This table holds calculated values of the Poisson's ratio and lattice parameter a for 8 crystals of space group P-43m that contain oxygen, obtained with MACE-MPA-0 in MACE. The column for mean atomic mass comes from the formula alone and not from the calculations.

```
crystal  Poisson's ratio  mean atomic mass (u)   a (Å)
Ag4SO               0.45                  79.9  5.1336
La3ZnO4             0.44                  68.3  5.6751
ZnCd3O4             0.40                  58.3  5.0082
LaZn3O4             0.42                  49.9  4.9185
Zr3GeO8             0.34                  39.5  5.1289
Zr4H7O              0.36                  32.3  4.8637
Ca3ZnO4             0.36                  31.2  5.1116
Mg3CdO4             0.33                  31.2  4.7384
```

The Poisson's ratio ranges from 0.33 for Mg3CdO4 to 0.45 for Ag4SO. In most cases, a crystal with a higher Poisson's ratio also has a higher mean atomic mass. Compared with Zr3GeO8, Ca3ZnO4 has a higher Poisson's ratio, 0.36 against 0.34, but a mean atomic mass that is lower, 31.2 u against 39.5 u.